# Young's modulus, elastic constant C11 and transverse speed of sound for a set of crystals that contain sodium

Using SevenNet 0.13.0 with SevenNet-l3i5, we calculated the Young's modulus, elastic constant C11 and transverse speed of sound of 15 crystals that contain sodium. The results are tabulated here.

```
crystal,structure,Young's modulus (GPa),C11 (GPa),transverse speed of sound (km/s)
NaYSi2O6,P4/mmm,307,325,5.1
Na2TaNbO6,P4/m,233,203,4.2
NaScPd6O8,Pm-3,89,218,2.1
NaInO,P4/mmm,81,87,2.6
NaTaP2,R-3m,74,108,2.2
Na3Ga2Tl3N6,P-6,63,85,1.9
KNaNb2O6,R3,63,185,2.3
Na2MnZnO4,P-6m2,60,93,2.5
Na2CuO2,I4/mmm,58,62,2.6
NaLiBi2O6,R3,55,145,1.8
NaTaAs2,R-3m,43,72,1.5
Na6Te2ClO8F,Fm-3m,36,46,2.2
Na3CaLuSe4,P-43m,30,46,1.8
Na2AlIn,F-43m,23,34,1.6
NaLiSe2,P6_3/mmc,12,30,1.1
```

In general, elastic constant C11 and Young's modulus rise together in this set. An exception is NaLiBi2O6, whose elastic constant C11 of 145 GPa exceeds that of Na3Ga2Tl3N6 (85 GPa), yet whose Young's modulus (55 GPa) is lower than that of Na3Ga2Tl3N6 (63 GPa). An additional deviation involves KNaNb2O6 and NaInO. Despite a higher elastic constant C11 of 185 GPa against 87 GPa for NaInO, KNaNb2O6 has a Young's modulus of 63 GPa, which is lower than the value of 81 GPa for NaInO. A mean elastic constant C11 of 152 GPa is found for the 9 crystals that contain oxygen. The remaining crystals average 62 GPa. Among all entries, NaYSi2O6 has the highest elastic constant C11 at 325 GPa, while NaLiSe2 has the lowest at 30 GPa.